This table covers 9 crystals of space group R32 that contain oxygen. For each, it gives the degree of spin polarisation near the Fermi level, density of states near the Fermi level and net spin moment per atom, calculated with r2SCAN in VASP 6.6.1. The crystal structures were relaxed with PBEsol beforehand.

```
crystal    degree of spin polarisation (%)  DOS within 0.2 eV of the Fermi level (states/eV per atom)  net moment per atom (μB)
VAlO3                                100.0                                                      0.518                     0.400
LaRu2BiO6                             99.3                                                      0.430                     0.200
CaZrRu2O6                             98.8                                                      0.384                     0.200
BaHfTi2O6                             80.6                                                      0.296                     0.190
LaFe2BiO6                             35.0                                                      0.337                     0.866
LaFe2SbO6                             34.3                                                      0.343                     0.882
LaLuFe2O6                             30.9                                                      0.348                     0.863
CaHfFe2O6                             29.5                                                      0.375                     0.842
SrZrFe2O6                             26.6                                                      0.385                     0.910
```

SrZrFe2O6 has the largest net spin moment per atom, 0.910 μB. BaHfTi2O6 has the smallest net spin moment per atom, 0.190 μB. In most cases, a larger net spin moment per atom goes with a lower degree of spin polarisation near the Fermi level. An exception is VAlO3. Its net spin moment per atom of 0.400 μB is larger than the 0.190 μB of BaHfTi2O6. Its degree of spin polarisation near the Fermi level of 100.0 % is higher than the 80.6 % of BaHfTi2O6. The 5 crystals that contain iron have a mean net spin moment per atom of 0.873 μB. The others have a mean of 0.247 μB.